**Exercise: volume per atom, density and band gap of crystals of two elements**

We consider 10 crystals of two elements. For each of them, volume per atom, density and band gap were calculated with PBEsol+D3(BJ), using Quantum ESPRESSO.

| crystal | structure | volume per atom (Å³) | density (g/cm³) | band gap (eV) |
|---|---|---|---|---|
| Ag2Se | Pn-3m | 28.10 | 5.80 | 1.51 |
| NaBr | rock salt | 24.55 | 3.48 | 4.24 |
| AgBr | rock salt | 21.87 | 7.13 | 0.50 |
| CuBr | zinc blende | 20.98 | 5.68 | 0.48 |
| BaO2 | I4/mmm | 15.89 | 5.90 | 2.08 |
| HgO | P3_221 | 15.66 | 11.48 | 1.30 |
| NaH | P6_3/mmc | 15.32 | 1.30 | 3.10 |
| CaF2 | fluorite | 12.98 | 3.33 | 7.36 |
| AgH | wurtzite | 10.33 | 8.75 | 0.76 |
| BN | zinc blende | 5.80 | 3.55 | 4.30 |

There is a general trend between the density and the band gap. It is not strict, but a higher density mostly means a smaller band gap. An example against the trend is HgO compared with CuBr. With 11.48 g/cm³ against 5.68 g/cm³, HgO has the higher density. Its band gap, however, is larger: 1.30 eV against 0.48 eV.

Likewise, BN does not follow the tendency when set beside NaH. Its density of 3.55 g/cm³ is higher than the 1.30 g/cm³ of NaH. Its band gap of 4.30 eV is nevertheless larger than the 3.10 eV of NaH. The largest band gap in the table belongs to CaF2, at 7.36 eV. The smallest belongs to CuBr, at 0.48 eV. Of the crystals in the table, 3 contain silver. Their average band gap is 0.92 eV. For the remaining crystals the average is 3.27 eV. Band gaps calculated with PBEsol+D3(BJ) are usually smaller than measured ones.